For 13 films that contain iridium, work function, density of states near the Fermi level and surface energy were computed with GPAW at the PBEsol level and are collected below.

```
crystal	crystal structure	film	work function (eV)	DOS within 0.2 eV of the Fermi level (states/eV per atom)	surface energy (J/m²)
RhIr3(100)	I4/mmm	3.8 Å	5.7	2.028	3.2
PdIr5(10-10)	P-3m1	4.7 Å	5.4	1.610	3.1
Pd2Ir(010)	Cmmm	11.6 Å	5.4	1.582	2.8
IrO2(001)	rutile	9.5 Å	5.0	0.659	2.7
TiIrSi(010)	Pnma	5.8 Å	4.6	0.796	2.7
PdIr(11-20)	R-3m	9.5 Å	5.0	1.618	2.6
Al2CoIr(110)	Heusler	4.1 Å	4.9	1.209	2.4
PtIrSi2(010)	P2_1/m	5.3 Å	4.9	0.430	2.1
Mn2AuIr(110)	P4/mmm	4.0 Å	4.8	0.927	2.0
LaIr2Si2(100)	P4/nmm	8.4 Å	4.1	0.518	1.7
Al3Ir(010)	C2/m	7.3 Å	4.5	0.430	1.7
CoIrSi4(11-20)	R-3m	5.8 Å	4.9	0.527	1.7
NiIrRuSi6(100)	Imm2	3.9 Å	4.8	0.416	1.5
```

In general, surface energy and density of states near the Fermi level rise together in this set. An exception is IrO2(001), whose surface energy of 2.7 J/m² exceeds that of Al2CoIr(110) (2.4 J/m²), yet whose density of states near the Fermi level (0.659 states/eV per atom) is lower than that of Al2CoIr(110) (1.209 states/eV per atom). Likewise, PtIrSi2(010) shows a higher surface energy than CoIrSi4(11-20) (2.1 J/m² versus 1.7 J/m²), while its density of states near the Fermi level (0.430 states/eV per atom) is lower than that of CoIrSi4(11-20) (0.527 states/eV per atom). Densities of states near the Fermi level range from 0.416 states/eV per atom for NiIrRuSi6(100) to 2.028 states/eV per atom for RhIr3(100).